### Films with (010) faces: band gap, surface energy and mean nearest-neighbour distance

Below are 12 films with (010) faces with their band gap, surface energy and mean nearest-neighbour distance. All values were calculated with r2SCAN using the unnamed plane-wave code.

```
crystal            crystal structure    film  band gap (eV)  surface energy (J/m²)  mean nearest-neighbour distance (Å)
Mg2TaN3(010)                    C2/m  13.9 Å            0.6                  3.328                                2.073
CN(010)                         Pnnm   7.9 Å            0.0                  2.245                                1.405
Li3Al2GaO6(010)                 C2/m   8.5 Å            4.1                  2.170                                1.881
MgZnO2(010)                     C2/m   7.5 Å            1.4                  2.089                                2.033
InMoO4(010)                     Cmmm   6.8 Å            0.0                  0.730                                1.988
CaF2(010)                       Pnma   7.1 Å            7.4                  0.694                                2.241
SrAgBiSe3(010)                P2_1/m   6.3 Å            1.1                  0.609                                2.724
CaSb2(010)                    P2_1/m   8.6 Å            0.0                  0.527                                2.998
SrSnS3(010)                     Pnma   5.8 Å            2.0                  0.499                                2.530
AuSn4(010)                      Ccce  17.6 Å            0.0                  0.458                                2.859
MgHgS2(010)                       Cm   4.1 Å            2.5                  0.382                                2.399
Mg2Cd3Te3Se2(010)                 Cm   6.7 Å            2.3                  0.377                                2.636
```

The highest surface energy in the table belongs to Mg2TaN3(010) (3.328 J/m²), the lowest to Mg2Cd3Te3Se2(010) (0.377 J/m²). On the whole, as mean nearest-neighbour distance rises, surface energy falls, with some departures. SrAgBiSe3(010) goes against this: its mean nearest-neighbour distance is larger than that of MgHgS2(010) (2.724 Å against 2.399 Å), yet its surface energy is higher (0.609 J/m² against 0.382 J/m²). CaSb2(010) has a larger mean nearest-neighbour distance than Mg2Cd3Te3Se2(010) (2.998 Å against 2.636 Å), yet a higher surface energy (0.527 J/m² against 0.377 J/m²). This pair is a further exception. Mg2TaN3(010) and MgZnO2(010) have nearly the same mean nearest-neighbour distance (2.073 Å and 2.033 Å) but clearly different surface energy (3.328 J/m² and 2.089 J/m²).